### Band gaps of crystals that contain scandium

We calculated the band gaps of 8 crystals that contain scandium with HSEsol. The calculations used the unnamed code. The table gives the results. Before these calculations, all structures had been relaxed with LDA. Mean atomic masses are taken from the formula alone.

```
crystal    structure  band gap (eV)  mean atomic mass (u)
Sc2Te2Se       I-4m2            0.0                  84.8
Y2ScInN4        R-3m            1.7                  49.2
Sc2SeS2        I-4m2            1.2                  46.6
Sc3In2N5        R-3m            2.3                  43.5
Sc2SeO2        I-4m2            1.8                  40.2
Sc3GaInN5        R3m            2.2                  38.9
Sc3Ga2N5        R-3m            2.0                  34.4
ScAlGa2O6         Cm            5.3                  30.7
```

In most cases, a larger band gap goes with a lower mean atomic mass. An exception is Sc3In2N5. Its band gap of 2.3 eV is larger than the 2.0 eV of Sc3Ga2N5. Its mean atomic mass of 43.5 u is higher than the 34.4 u of Sc3Ga2N5.